## Survey of effective electron mass and band gap across crystals that contain lanthanum

The table below gives the effective electron mass and band gap of 6 crystals that contain lanthanum, calculated with LDA (VWN) in FLEUR. Note on method: the structures were relaxed with r2SCAN ahead of, and independently of, the calculations reported here. Unlike the other columns, the mean atomic mass is taken from the formula rather than from the calculations.

| crystal | structure | electron mass (mₑ) | mean atomic mass (u) | band gap (eV) |
|---|---|---|---|---|
| KLaTi2O6 | Fm-3m | 0.554 | 37.0 | 1.704 |
| LaLuYScO6 | R3 | 0.571 | 54.4 | 3.810 |
| Na2LaYO4 | C2/m | 0.450 | 42.2 | 3.811 |
| CsLaS2 | R-3m | 0.581 | 84.0 | 2.313 |
| La2MgO4 | I4/mmm | 0.562 | 52.3 | 2.334 |
| LaYMgO4 | I4mm | 0.541 | 45.2 | 2.669 |

At 0.581 mₑ, the effective electron mass of CsLaS2 exceeds that of every other entry, and at 0.450 mₑ, the effective electron mass of Na2LaYO4 is below all the rest. Crystals with a higher mean atomic mass tend, on the whole, to have a larger effective electron mass as well. One departure from the trend involves Na2LaYO4 and KLaTi2O6. The mean atomic mass is 42.2 u for Na2LaYO4 and 37.0 u for KLaTi2O6, whereas the effective electron mass is 0.450 mₑ and 0.554 mₑ respectively, so the effective electron mass of Na2LaYO4 is smaller despite its higher mean atomic mass. Among the crystals that contain yttrium, 3 in all, the mean effective electron mass comes to 0.521 mₑ, whereas the other entries give a mean of 0.566 mₑ.